## Work function and density of states near the Fermi level across a set of films with (11-20) faces

The 15 films with (11-20) faces in the following table are characterised by their work function and density of states near the Fermi level, each value being the result of a calculation with PBE in CP2K. The crystal structures used here had been relaxed beforehand with PBEsol.

```
crystal            crystal structure                    film  work function (eV)  DOS within 0.2 eV of the Fermi level (states/eV per atom)
Au5Pd3Pt2(11-20)                   –  7 Å, Pt at the surface                 5.1                                                        1.0
PtTeSe(11-20)                   P3m1                  11.8 Å                 4.9                                                        0.4
CoAgSi4(11-20)                  R-3m                   5.7 Å                 4.8                                                        0.4
IrRu(11-20)                     R-3m                   5.4 Å                 4.8                                                        1.1
CoNiSi2Ge2(11-20)               R-3m                   7.7 Å                 4.7                                                        0.4
SiGe5C2(11-20)                  P3m1                   5.4 Å                 4.6                                                        0.4
TiB2(11-20)                   P6/mmm                   9.1 Å                 4.6                                                        0.5
Al2Ni(11-20)               CdI2 type                   4.2 Å                 4.5                                                        0.6
FePt(11-20)                     R-3m                   5.4 Å                 4.5                                                        0.9
TaInSe2(11-20)                 P-6m2                   6.8 Å                 4.4                                                        0.4
NbCu(11-20)                NiAs type                   4.0 Å                 4.3                                                        1.0
TiWC2(11-20)                    R-3m                   9.1 Å                 4.2                                                        0.4
WMo2N3(11-20)                  P-6m2                   4.3 Å                 4.2                                                        0.6
Nb2CS(11-20)                P6_3/mmc                   4.9 Å                 4.0                                                        0.5
ScTaC2(11-20)                   R-3m                   7.9 Å                 3.9                                                        0.3
```

No clear connection between the density of states near the Fermi level and the work function can be made out in this table. Of the crystals listed, Au5Pd3Pt2(11-20) has the largest work function, 5.1 eV, and ScTaC2(11-20) the smallest, at 3.9 eV.